# Calculated outward shift of the neighbours and defect formation energy of point defects in crystals that contain magnesium

For 18 point defects in crystals that contain magnesium, we report the outward shift of the neighbours and defect formation energy as obtained from calculations with PBEsol, run in Quantum ESPRESSO.

```
crystal,crystal structure,defect,mean outward shift of neighbours (Å),defect formation energy (eV)
MgZn5O6,R3,"Zn vacancy (site 3 of 3), cell of 23 atoms",0.29,5.699
MgZn4CdO6,P3m1,"Zn vacancy (site 3 of 4), cell of 35 atoms",0.23,5.521
CaLi4MgSi2,R3m,"Ca-on-Li antisite (next to 3 Li and 3 Si), cell of 32 atoms",0.19,0.164
Mg2SiGeN4,P2_1,"Mg vacancy (site 1 of 2), cell of 31 atoms",0.18,6.421
MgTi2O4,spinel,"Ti vacancy, cell of 27 atoms",0.16,1.913
MgZnO2,R-3m,"Zn vacancy, −3% biaxial strain in the (0001) plane, cell of 27 atoms",0.11,4.785
RbMgF3,P6_3/mmc,"F vacancy (site 2 of 2), cell of 29 atoms",0.06,6.809
Mg6AgAu,P4/mmm,"Ag vacancy, cell of 31 atoms",0.05,1.171
Mg3NF3,Pm-3m,"N vacancy, cell of 27 atoms",0.05,5.987
MgCdAg2,Heusler,"Cd-on-Mg antisite, cell of 32 atoms",0.01,0.474
Mg2Ge,antifluorite,"Ge-on-Mg antisite, cell of 24 atoms",0.00,0.719
MgAg,R-3m,"Ag vacancy, cell of 31 atoms",-0.01,0.766
Mg2Ti3O8,P6_3mc,"O vacancy (next to 1 Mg and 3 Ti), cell of 25 atoms",-0.01,6.263
Mg2Au3,P-3m1,"Au-on-Mg antisite, cell of 30 atoms",-0.02,1.537
MgPd3,Cu3Au type,"Pd vacancy, cell of 31 atoms",-0.04,1.516
Mg3ZnO4,R-3m,"O vacancy (next to 3 Mg and 3 Zn), cell of 31 atoms",-0.04,5.304
MgMnTe2,P3m1,"Mn-on-Mg antisite (site 3 of 3), cell of 36 atoms",-0.07,1.868
LiMgSb,half-Heusler,"Sb vacancy, cell of 23 atoms",-0.12,2.318
```

The outward shifts of the neighbours do not follow the defect formation energies in any clear way across this set.